This table covers 10 crystals of 5 elements. Their effective hole mass, density and effective electron mass were calculated with PBEsol using CP2K 2026.2.

```
crystal        structure  hole mass (mₑ)  density (g/cm³)  electron mass (mₑ)
ZnCd3TeSe2S           Cm           0.146             5.39                0.06
Al8In2Sb4AsP5         Cm           0.272             3.81                0.36
MgHfZnSnO6            R3           2.915             6.97                0.32
Al2GaInSbAs3        Amm2           0.085             4.63                0.04
Zn2CdHg2PbS6          P1           0.506             6.79                0.63
MgCdGeSnO6            R3           2.011             6.16                0.20
LaLuTaNbO8            P2           1.852             7.82                2.56
CsRbSnPbCl6         P2/m           0.213             3.68                0.25
La3YTa2Nb2O16         C2           2.012             6.83                2.82
La2HSeSF            P3m1           0.857             5.89                0.33
```

In most cases, a crystal whose effective hole mass is larger also has a higher density. Against the trend, Al8In2Sb4AsP5 combines a larger effective hole mass than ZnCd3TeSe2S (0.272 mₑ versus 0.146 mₑ) with a lower density (3.81 g/cm³ versus 5.39 g/cm³). Of the crystals listed, LaLuTaNbO8 has the highest density, 7.82 g/cm³, and CsRbSnPbCl6 the lowest, 3.68 g/cm³.